### Table of density of states near the Fermi level, phonon-limited resistivity at 300 K and electron–phonon coupling constant, crystals of two elements

For 12 crystals of two elements, the density of states near the Fermi level, phonon-limited resistivity at 300 K and electron–phonon coupling constant were calculated with PBEsol in the unnamed code. The values are given below.

| crystal | structure | DOS within 0.2 eV of the Fermi level (states/eV per atom) | resistivity from phonons at 300 K (μΩ cm) | electron–phonon coupling λ |
|---|---|---|---|---|
| Nb3W5 | Im-3m | 0.442 | 3.68 | 0.208 |
| Ag5Sn | C2 | 0.273 | 9.07 | 0.304 |
| VAs | NiAs type | 0.651 | 41.52 | 0.344 |
| PtSn | NiAs type | 0.359 | 7.57 | 0.346 |
| Nb3In | P4/mmm | 0.631 | 25.54 | 0.358 |
| VSi2 | P6_422 | 0.587 | 47.71 | 0.370 |
| Ti3Si | Pmmn | 0.751 | 65.81 | 0.400 |
| VW | CsCl type | 0.789 | 6.28 | 0.417 |
| Al5Ag | P2/m | 0.361 | 6.38 | 0.471 |
| Nb2Mo | P-3m1 | 0.847 | 7.64 | 0.472 |
| V3Mo | Cmcm | 1.307 | 21.19 | 0.766 |
| NbRh | NiAs type | 0.778 | 30.04 | 0.955 |

The highest density of states near the Fermi level in the table is found for V3Mo (1.307 states/eV per atom), the lowest for Ag5Sn (0.273 states/eV per atom). A higher density of states near the Fermi level tends to go with a larger electron–phonon coupling constant, though not in every case. VAs and Al5Ag run against this. VAs has the higher density of states near the Fermi level (0.651 states/eV per atom against 0.361 states/eV per atom), but its electron–phonon coupling constant, 0.344, is smaller than the 0.471 of Al5Ag. Split by whether they contain vanadium, the crystals give mean densities of states near the Fermi level of 0.834 states/eV per atom (4 crystals) and 0.555 states/eV per atom (the rest).